Listed below are 20 point defects in crystals that contain indium together with their defect formation energy, outward shift of the neighbours and maximum shift of a host atom, as obtained from calculations with PBEsol in VASP.

| crystal | crystal structure | defect | defect formation energy (eV) | mean outward shift of neighbours (Å) | max. shift of a host atom (Å) |
|---|---|---|---|---|---|
| Al3In3Sb5As | Pm | Al vacancy (next to 4 Sb), cell of 23 atoms | 2.0 | -0.316 | 0.74 |
| In2AsP | Pm | As vacancy (site 1 of 3), cell of 23 atoms | 2.3 | -0.200 | 0.59 |
| AlInO3 | R3c | Al-on-In antisite, cell of 40 atoms | -3.1 | -0.159 | 0.23 |
| Ga2In4Se5S | – | Ga-on-In antisite (site 2 of 4), sheet, cell of 36 atoms | -0.2 | -0.159 | 0.18 |
| Al3InO6 | R3 | Al-on-In antisite, cell of 40 atoms | -3.5 | -0.158 | 0.22 |
| InSbSe3 | – | Se-on-Sb antisite, sheet, cell of 20 atoms | 1.2 | -0.135 | 0.19 |
| AlInSbP | P3m1 | Al-on-In antisite, cell of 36 atoms | -0.3 | -0.134 | 0.14 |
| Al3In3Sb4As2 | P3m1 | As-on-Sb antisite (site 2 of 4), cell of 48 atoms | -0.3 | -0.127 | 0.15 |
| GaIn3Sb4 | Amm2 | Sb vacancy (next to 2 Ga and 2 In), cell of 31 atoms | 2.4 | -0.104 | 0.72 |
| Al2GaIn2P5 | Cm | P-on-In antisite (site 2 of 2), cell of 30 atoms | 2.1 | -0.089 | 0.22 |
| AlIn4AsP4 | R3m | P-on-In antisite (site 4 of 4), cell of 30 atoms | 1.9 | -0.084 | 0.15 |
| Sc2InN3 | Immm | Sc-on-In antisite, cell of 30 atoms | -4.7 | -0.059 | 0.08 |
| InPt5P | P4/mmm | Pt vacancy (12-fold site), cell of 27 atoms | 0.7 | -0.037 | 0.12 |
| In5AgSe8 | P-42m | Ag-on-In antisite (site 1 of 2), cell of 28 atoms | 2.1 | -0.032 | 0.11 |
| InCu7O4 | P2/m | Cu vacancy (site 2 of 4), cell of 23 atoms | -0.1 | 0.031 | 0.24 |
| YAl2InN4 | P3m1 | Y-on-In antisite, +3% biaxial strain in the (0001) plane, cell of 32 atoms | -2.9 | 0.053 | 0.12 |
| ScTaInC | P6_3mc | Sc-on-Ta antisite, +0.8% biaxial strain in the (0001) plane, cell of 32 atoms | -0.1 | 0.055 | 0.07 |
| Ga2In2As3P | Fmm2 | As-on-P antisite, −1% biaxial strain in the (010) plane, cell of 32 atoms | 0.1 | 0.065 | 0.07 |
| Sc5InN6 | C2/m | N vacancy (next to 6 Sc), cell of 35 atoms | 3.8 | 0.088 | 0.11 |
| GaInAs2 | Cm | In-on-Ga antisite (site 1 of 3), cell of 24 atoms | 0.2 | 0.114 | 0.13 |

- The largest outward shift of the neighbours in the table belongs to the In-on-Ga antisite in GaInAs2 (0.114 Å), whereas the smallest outward shift of the neighbours is found for the Al vacancy in Al3In3Sb5As (-0.316 Å).
- As a rule, though not without exceptions, a larger outward shift of the neighbours is accompanied by a smaller maximum shift of a host atom.
- The trend does not hold for all pairs. The outward shift of the neighbours of the Cu vacancy in InCu7O4 is larger than that of the Al-on-In antisite in AlInSbP (0.031 Å against -0.134 Å), but its maximum shift of a host atom is larger (0.24 Å against 0.14 Å).

Only neutral defects are treated, and the pure elements serve as the reservoir for exchanged atoms.